The table below gives shear modulus, bulk modulus and density for 6 crystals of space group P-6m2, all calculated with WC using SIESTA 5.4.2.

| crystal | shear modulus (GPa) | bulk modulus (GPa) | density (g/cm³) |
|---|---|---|---|
| Zn3Au | 44.7 | 125.0 | 11.03 |
| InAu2Sn | 14.0 | 89.6 | 11.62 |
| BaSrO2 | 43.2 | 89.1 | 5.87 |
| SiGe | 53.1 | 78.9 | 3.85 |
| Y2Be3As4 | 33.8 | 71.6 | 4.39 |
| LaYBe3As4 | 33.4 | 70.2 | 4.58 |

On the whole, bulk modulus rises with density in this table, with some exceptions. LaYBe3As4 does not fit the trend. Compared with SiGe, its density is higher (4.58 g/cm³ against 3.85 g/cm³), while its bulk modulus is lower (70.2 GPa against 78.9 GPa). The highest density in the table belongs to InAu2Sn (11.62 g/cm³), the lowest to SiGe (3.85 g/cm³).